Crystals that contain magnesium: density, volume per atom and band gap

The table lists the density, volume per atom and band gap of 19 crystals that contain magnesium, calculated with r2SCAN+rVV10 in VASP. The mean atomic mass was not a result of the calculations. It followed directly from the formula.

\begin{tabular}{lrrrrr}
\hline
crystal & structure & mean atomic mass (u) & density (g/cm³) & volume per atom (Å³) & band gap (eV) \\
\hline
MgHgW2O8 & P2 & 60.05 & 8.319 & 11.99 & 2.797 \\
MgPd & CsCl type & 65.36 & 6.984 & 15.54 & 0.000 \\
MgAl2PbO6 & P4/mmm & 38.15 & 6.282 & 10.08 & 0.000 \\
MgPbSe2 & Cm & 97.36 & 6.004 & 26.93 & 0.916 \\
BaMg2Bi2 & P-3m1 & 120.78 & 5.909 & 33.94 & 1.008 \\
MgSn5Se6 & P4mm & 90.97 & 5.454 & 27.70 & 0.176 \\
MgAgBO3 & P6\_3/mmc & 31.83 & 5.104 & 10.36 & 1.219 \\
MgTe & rock salt & 75.95 & 4.851 & 26.00 & 0.942 \\
MgCdTe2 & P-4m2 & 97.98 & 4.782 & 34.03 & 1.998 \\
SrMgTe2 & P4/mmm & 91.78 & 4.711 & 32.35 & 0.477 \\
MgTe & R3m & 75.95 & 3.779 & 33.38 & 3.126 \\
Mg2SbBr & R3m & 62.57 & 3.238 & 32.09 & 0.000 \\
KMgBO3 & P6\_3/mmc & 20.37 & 3.120 & 10.84 & 4.991 \\
Mg2CdCl6 & P-31m & 41.52 & 3.022 & 22.82 & 4.909 \\
NaMgBO3 & C2/c & 17.68 & 3.018 & 9.73 & 4.680 \\
Mg2AsBr & R3m & 50.86 & 2.996 & 28.19 & 0.460 \\
Mg2Sc6C & Fm-3m & 36.71 & 2.796 & 21.80 & 0.000 \\
MgO & P4/mmm & 20.15 & 2.188 & 15.29 & 2.226 \\
Mg3Sc & P6\_3/mmc & 29.47 & 2.163 & 22.62 & 0.000 \\
\hline
\end{tabular}

MgCdTe2 had the largest volume per atom in the table (34.03 Å³), and NaMgBO3 had the smallest volume per atom (9.73 Å³). Crystals with a higher mean atomic mass mostly had a larger volume per atom as well. Against this tendency, the volume per atom of MgHgW2O8 (11.99 Å³) was smaller than that of Mg3Sc (22.62 Å³), even though its mean atomic mass was higher (60.05 u against 29.47 u). Another exception was found for MgAl2PbO6 and MgO. The mean atomic mass of MgAl2PbO6, 38.15 u, was higher than that of MgO, 20.15 u, but the volume per atom of MgAl2PbO6, 10.08 Å³, was smaller than that of MgO, 15.29 Å³. Of the entries, 6 contain oxygen. Their mean volume per atom was 11.38 Å³, compared with 27.49 Å³ for the others.

Calculations of this kind did not show whether all of these crystals can be made, and some exist only on paper.